### Calculated minimum direct gap, effective hole mass and effective electron mass of crystals that contain oxygen

Listed here are 20 crystals that contain oxygen together with their minimum direct gap, effective hole mass and effective electron mass, each obtained from a PBEsol calculation in SIESTA 5.4.2. All structures used here had first been relaxed with PBE.

<table>
<tr><th>crystal</th><th>minimum direct gap (eV)</th><th>hole mass (mₑ)</th><th>electron mass (mₑ)</th></tr>
<tr><td>ZrHfTi2O8 (Pm)</td><td>3.40</td><td>1.764</td><td>1.34</td></tr>
<tr><td>LuScAl2O6 (R3)</td><td>4.61</td><td>2.683</td><td>3.11</td></tr>
<tr><td>YTlSeO (Pmm2)</td><td>1.32</td><td>0.522</td><td>0.44</td></tr>
<tr><td>ZrGe3Sn2O9 (P-3m1)</td><td>2.04</td><td>1.762</td><td>0.45</td></tr>
<tr><td>LuScSi2O7 (C2)</td><td>4.66</td><td>2.946</td><td>2.10</td></tr>
<tr><td>ScGaSnO5 (P2/m)</td><td>1.87</td><td>5.162</td><td>0.34</td></tr>
<tr><td>ScGaSi2O7 (C2)</td><td>3.89</td><td>2.250</td><td>0.60</td></tr>
<tr><td>LuScTa2O8 (P2)</td><td>3.92</td><td>2.304</td><td>1.87</td></tr>
<tr><td>TaNbAg2O6 (C2)</td><td>1.50</td><td>1.433</td><td>0.72</td></tr>
<tr><td>Sr3ZrSn2O9 (P-3m1)</td><td>2.81</td><td>1.160</td><td>0.31</td></tr>
<tr><td>ScInSi2O7 (C2)</td><td>3.33</td><td>2.507</td><td>0.52</td></tr>
<tr><td>SrMgSO (R3m)</td><td>2.15</td><td>0.613</td><td>0.29</td></tr>
<tr><td>NaLaHf2O6 (Amm2)</td><td>3.91</td><td>1.415</td><td>0.82</td></tr>
<tr><td>Hf3TiO8 (I-42m)</td><td>3.47</td><td>1.579</td><td>2.86</td></tr>
<tr><td>NaLiNb2O6 (R3)</td><td>3.16</td><td>2.815</td><td>1.29</td></tr>
<tr><td>MgCdSn2O6 (R3)</td><td>1.55</td><td>2.315</td><td>0.20</td></tr>
<tr><td>Zn2As2O7 (C2/m)</td><td>2.05</td><td>1.764</td><td>0.26</td></tr>
<tr><td>Ta3NbO10 (Pmm2)</td><td>2.34</td><td>1.783</td><td>0.55</td></tr>
<tr><td>LaLu2YO6 (Pm)</td><td>3.41</td><td>1.003</td><td>0.55</td></tr>
<tr><td>TaNbH2O6 (R3)</td><td>2.87</td><td>1.028</td><td>0.69</td></tr>
</table>

Among these crystals, LuScSi2O7 has the largest minimum direct gap, at 4.66 eV, and YTlSeO the smallest, at 1.32 eV. As a rule, though with some exceptions, the crystals with the larger effective electron masses also have the larger minimum direct gaps. For TaNbAg2O6 (effective electron mass 0.72 mₑ, minimum direct gap 1.50 eV) and Sr3ZrSn2O9 (effective electron mass 0.31 mₑ, minimum direct gap 2.81 eV), the tendency fails: the larger effective electron mass belongs to TaNbAg2O6, yet its minimum direct gap is smaller. Among the 4 crystals that contain lutetium, the minimum direct gap averages 4.15 eV, while the others average 2.60 eV.